The volume per atom, maximum atomic spin moment and formation energy of 13 crystals of space group C2/c were calculated with PBE, using VASP, and are given in the table. The mean atomic mass column comes from the formula, not from the calculations.

```
crystal     volume per atom (Å³)  max. spin moment of an atom (μB)  mean atomic mass (u)  formation energy (eV/atom)
Cr2F5                       13.3                               3.6                 28.43                       -2.47
Cr2Pt3P2                    15.3                               2.5                107.31                       -0.32
Li2CrO3                     10.2                               1.9                 18.98                       -2.09
KMnS2                       24.9                               1.7                 39.54                       -0.91
ZnNiSi2O6                   11.2                               1.6                 27.62                       -2.06
KCoS2                       23.8                               1.1                 40.54                       -0.68
Y2Co3Ge5                    16.4                               0.5                 71.78                       -0.59
CoAsP3                      16.0                               0.0                 45.36                       -0.22
SrCoPt3As6                  19.3                               0.0                107.39                       -0.58
ZrCo2P12                    15.5                               0.0                 38.72                       -0.44
La2ZnNi2B2                  16.1                               0.0                 68.89                       -0.20
CaLa2Co2                    26.6                               0.0                 87.15                        0.00
Y2Fe3SiGe4                  16.1                               0.0                 66.40                       -0.52
```

The highest formation energy belongs to CaLa2Co2 (0.00 eV/atom), the lowest formation energy to Cr2F5 (-2.47 eV/atom). Crystals with a larger maximum atomic spin moment mostly have a lower formation energy, with some exceptions.

One exception: the maximum atomic spin moment of Cr2Pt3P2 is larger than that of KCoS2, 2.5 μB against 1.1 μB, yet its formation energy, -0.32 eV/atom, is higher than -0.68 eV/atom. Formation energy averages -1.63 eV/atom over the 3 crystals that contain chromium and -0.62 eV/atom over the remaining ones.

Whether each crystal can be made is not shown by calculations of this kind, and some are known only on paper.